Point defects in crystals that contain arsenic: gap between filled and empty levels, outward shift of the neighbours, maximum shift of a host atom and defect formation energy

Below are the gap between filled and empty levels, outward shift of the neighbours, maximum shift of a host atom and defect formation energy of 8 point defects in crystals that contain arsenic, all calculated in VASP 6.6.1 at the PBE+D3(BJ) level.

| crystal | crystal structure | defect | gap between filled and empty levels (eV) | mean outward shift of neighbours (Å) | max. shift of a host atom (Å) | defect formation energy (eV) |
|---|---|---|---|---|---|---|
| As2Se3 | C2/m | Se vacancy (site 3 of 3), cell of 29 atoms | 0.46 | -0.109 | 0.36 | 1.33 |
| As2S3 | C2/m | S vacancy (site 3 of 3), cell of 29 atoms | 0.74 | -0.113 | 0.34 | 1.05 |
| Sb2As2Te3Se3 | R3m | Te vacancy (site 2 of 3), cell of 29 atoms | 0.27 | -0.208 | 0.31 | 1.36 |
| Be2SiGeAs4 | I-4 | Si vacancy, cell of 39 atoms | 0.00 | -0.240 | 0.25 | 3.54 |
| NaBiAsBr | R3m | As vacancy, cell of 27 atoms | 0.00 | -0.099 | 0.24 | 1.81 |
| Al2AsPO8 | P222 | As-on-Al antisite (site 2 of 2), cell of 24 atoms | 2.69 | 0.211 | 0.23 | 5.98 |
| AlAs | zinc blende | As-on-Al antisite, cell of 32 atoms | 0.43 | 0.139 | 0.14 | 1.43 |
| AlGaSbAs | R3m | Al-on-Ga antisite, cell of 28 atoms | 0.00 | -0.009 | 0.02 | -0.12 |

Of all entries, the As-on-Al antisite in Al2AsPO8 has the largest outward shift of the neighbours, at 0.211 Å, while the Si vacancy in Be2SiGeAs4 has the smallest, at -0.240 Å. In most pairs of crystals, the one with the larger maximum shift of a host atom has the smaller outward shift of the neighbours. The Se vacancy in As2Se3 goes against this: its maximum shift of a host atom is larger than that of the Si vacancy in Be2SiGeAs4 (0.36 Å against 0.25 Å), yet its outward shift of the neighbours is larger (-0.109 Å against -0.240 Å). The same holds for the As-on-Al antisite in Al2AsPO8 relative to the Al-on-Ga antisite in AlGaSbAs: with 0.23 Å against 0.02 Å, the As-on-Al antisite in Al2AsPO8 has the larger maximum shift of a host atom, and its outward shift of the neighbours is nevertheless larger, at 0.211 Å against -0.009 Å.